### Computed ionisation energy and band gap of films with (100) faces

Using GPAW 26.7.0 and PBE0@PBE, we determined the ionisation energy and band gap of 14 films with (100) faces. The table summarizes these results. The crystal structures had been relaxed with LDA before these calculations.

| crystal | crystal structure | film | ionisation energy (eV) | band gap (eV) |
|---|---|---|---|---|
| CO2(100) | P4_12_12 | 6.0 Å | 10.35 | 7.663 |
| IrSbS(100) | Pmn2_1 | 3.8 Å | 5.62 | 1.401 |
| InHO2(100) | Pmn2_1 | 6.5 Å | 8.41 | 4.333 |
| AlGaO3(100) | C2/m | 11.5 Å | 8.48 | 5.905 |
| HfGeO4(100) | Cmmm | 12.9 Å | 9.57 | 3.839 |
| Al2InAs3(100) | I-4m2 | 4.1 Å | 6.09 | 2.965 |
| LiAgS(100) | Cmcm | 9.0 Å | 6.17 | 3.671 |
| Ga2InAs3(100) | Imm2 | 8.1 Å | 5.64 | 2.323 |
| Li2Bi2Se3S(100) | Imm2 | 8.4 Å | 5.49 | 1.833 |
| HfO2(100) | P4_2/nmc | 8.8 Å | 6.59 | 5.637 |
| ZnO(100) | P4_2/mnm | 8.3 Å | 7.46 | 3.694 |
| SiGeO4(100) | Pmn2_1 | 6.9 Å | 8.63 | 3.852 |
| ZrHfO4(100) | Pmmn | 3.5 Å | 7.53 | 6.236 |
| ZnHgF4(100) | Cmmm | 14.0 Å | 9.95 | 4.309 |

Of the crystals listed, CO2(100) had the largest band gap (7.663 eV) and IrSbS(100) the smallest (1.401 eV). Crystals with a larger band gap mostly showed a higher ionisation energy as well.

The comparison of HfO2(100) with HfGeO4(100) ran counter to this: a band gap of 5.637 eV against 3.839 eV came with an ionisation energy of 6.59 eV against 9.57 eV, so the ionisation energy of HfO2(100) was lower. For the 8 crystals that contain oxygen, the mean band gap came to 5.145 eV. For the remaining crystals it came to 2.750 eV.